Calculated values of longitudinal speed of sound and Debye temperature are tabulated for 13 crystals that contain ruthenium. The method is SevenNet-0 and the program SevenNet.

```
crystal            structure  longitudinal speed of sound (km/s)  elastic Debye temperature (K)
Ba2RuSnO6              Fm-3m                                5.68                            417
IrRuSiGe              Pmn2_1                                4.54                            281
Ca2LaRuO6               C2/m                                5.81                            365
CaRuO3      cubic perovskite                                6.64                            412
Ni2Pt3Ru                C2/m                                4.52                            263
Co3Ag5Ru2              P-6m2                                4.27                            262
Al2CuIrRu2            P4/mmm                                5.11                            305
Al2CoCuRu2            P4/mmm                                5.94                            370
CoRuSn8                I-4c2                                3.23                            153
Zr2TaRuO8               Imm2                                6.46                            442
HfRu               CsCl type                                4.19                            186
Ni3RuSi4                  R3                                5.74                            332
Ir3Ru7                 P-6m2                                4.85                            233
```

- On the whole, the Debye temperature is higher where the longitudinal speed of sound is higher.
- Compare Ca2LaRuO6 with Ba2RuSnO6: the longitudinal speed of sound is 5.81 km/s and 5.68 km/s respectively, so Ca2LaRuO6 has the higher longitudinal speed of sound, yet its Debye temperature is lower (365 K against 417 K).
- The longitudinal speed of sound ranges from 3.23 km/s for CoRuSn8 to 6.64 km/s for CaRuO3.
- Averaged over the 4 crystals that contain oxygen, the longitudinal speed of sound is 6.15 km/s, against 4.71 km/s for the rest.